We report the density and mean nearest-neighbour distance of 14 crystals of three elements. The values were obtained from CHGNet 0.3.0 calculations in the chgnet package. The column for mean atomic mass is derived from the formula, not from the calculations.

```json
[
  {"crystal": "In2CdO4 (spinel)", "density (g/cm³)": 6.7, "mean nearest-neighbour distance (Å)": 2.2179, "mean atomic mass (u)": 58},
  {"crystal": "MnAlRu2 (Heusler)", "density (g/cm³)": 8.8, "mean nearest-neighbour distance (Å)": 2.5892, "mean atomic mass (u)": 71},
  {"crystal": "TiRh2W (P4/mmm)", "density (g/cm³)": 12.1, "mean nearest-neighbour distance (Å)": 2.7277, "mean atomic mass (u)": 109},
  {"crystal": "ZnCO3 (R-3c)", "density (g/cm³)": 4.2, "mean nearest-neighbour distance (Å)": 1.4669, "mean atomic mass (u)": 25},
  {"crystal": "ZrTiO4 (P2/c)", "density (g/cm³)": 4.2, "mean nearest-neighbour distance (Å)": 1.9704, "mean atomic mass (u)": 34},
  {"crystal": "MgCdO2 (P4/mmm)", "density (g/cm³)": 5.8, "mean nearest-neighbour distance (Å)": 2.2700, "mean atomic mass (u)": 42},
  {"crystal": "ZnCr2S4 (spinel)", "density (g/cm³)": 3.9, "mean nearest-neighbour distance (Å)": 2.3683, "mean atomic mass (u)": 43},
  {"crystal": "LaAuO2 (Pnnm)", "density (g/cm³)": 8.4, "mean nearest-neighbour distance (Å)": 2.1196, "mean atomic mass (u)": 92},
  {"crystal": "Li6Br3N (I4/m)", "density (g/cm³)": 2.7, "mean nearest-neighbour distance (Å)": 2.1633, "mean atomic mass (u)": 30},
  {"crystal": "MnFePd6 (Fm-3m)", "density (g/cm³)": 10.4, "mean nearest-neighbour distance (Å)": 2.7624, "mean atomic mass (u)": 94},
  {"crystal": "HfMoO5 (Pm)", "density (g/cm³)": 5.9, "mean nearest-neighbour distance (Å)": 1.9129, "mean atomic mass (u)": 51},
  {"crystal": "ScInN2 (P4/mmm)", "density (g/cm³)": 6.4, "mean nearest-neighbour distance (Å)": 2.2861, "mean atomic mass (u)": 47},
  {"crystal": "Pt8SeS7 (P1)", "density (g/cm³)": 10.8, "mean nearest-neighbour distance (Å)": 2.3374, "mean atomic mass (u)": 117},
  {"crystal": "TiSiO4 (F-43m)", "density (g/cm³)": 1.9, "mean nearest-neighbour distance (Å)": 1.6601, "mean atomic mass (u)": 23}
]
```

A higher mean atomic mass generally goes with a higher density, although not in every case. ZnCr2S4 and ZnCO3 run against this tendency. ZnCr2S4 has the higher mean atomic mass of the two (43 u against 25 u), yet its density is lower (3.9 g/cm³ against 4.2 g/cm³). Although ZnCr2S4 has heavier atoms than ZnCO3, its density is lower. The reason is the volume per atom, which is 18.00 Å³ for ZnCr2S4 and 9.83 Å³ for ZnCO3. Density is mean atomic mass over this volume, so the larger volume outweighs the heavier atoms. Across the table, the density spans from 1.9 g/cm³ for TiSiO4 up to 12.1 g/cm³ for TiRh2W.